## Defect formation energy and gap between filled and empty levels of point defects in crystals that contain oxygen

The table below lists the defect formation energy and gap between filled and empty levels of 19 point defects in crystals that contain oxygen. I calculate all values with PBE in VASP 6.6.1.

```
crystal     crystal structure                                               defect  defect formation energy (eV)  gap between filled and empty levels (eV)
ZrTi2Pb3O9               Pmm2    Zr-on-Pb antisite (site 2 of 2), cell of 30 atoms                          −2.2                                      0.00
ZrHfO4                  P-4m2                  Hf-on-Zr antisite, cell of 24 atoms                          −0.3                                      4.32
GaInCu2O4               P-6m2    Ga-on-Cu antisite (site 1 of 3), cell of 48 atoms                          −0.1                                      0.09
Sc2O3                    C2/m                     O interstitial, cell of 31 atoms                           1.5                                      3.56
MgZnGe2O6                  R3    Mg-on-Ge antisite (site 2 of 2), cell of 40 atoms                           2.0                                      0.03
Mn2In2O7                Fd-3m                    Mn interstitial, cell of 45 atoms                           2.4                                      0.00
LiNbO3                    R-3                  Nb-on-Li antisite, cell of 40 atoms                           2.8                                      0.05
Y2O3                     C2/m            Y vacancy (site 2 of 3), cell of 29 atoms                           3.7                                      0.00
PbSbBrO2                 I4mm                         Sb vacancy, cell of 24 atoms                           3.8                                      0.00
Mg2CdO3                 I-4m2                    Cd interstitial, cell of 31 atoms                           3.9                                      0.86
Zn2GeSnO6                  R3                  Zn-on-Ge antisite, cell of 40 atoms                           3.9                                      0.00
HfCdO3                     Cm            O vacancy (site 3 of 6), cell of 29 atoms                           4.1                                      1.11
Al3InO6                    R3            O vacancy (4-fold site), cell of 39 atoms                           4.5                                      2.55
MgZnCdO3                   Cm           Cd vacancy (site 2 of 2), cell of 35 atoms                           4.6                                      0.00
Al3GaO6                    Cm            O vacancy (site 5 of 6), cell of 29 atoms                           5.1                                      3.13
ZrHfSi2O8               I-4m2            O vacancy (site 2 of 2), cell of 35 atoms                           5.6                                      2.87
Mg2Zr3O8               P6_3mc  O vacancy (next to 1 Mg and 3 Zr), cell of 25 atoms                           6.8                                      1.50
Mg3Zn2CdO6               P3m1           Mg vacancy (site 3 of 3), cell of 35 atoms                           8.0                                      0.00
HfSnO4                  F-43m                         Hf vacancy, cell of 23 atoms                          17.6                                      0.00
```

I see no clear relation between the defect formation energy and the gap between filled and empty levels in this table.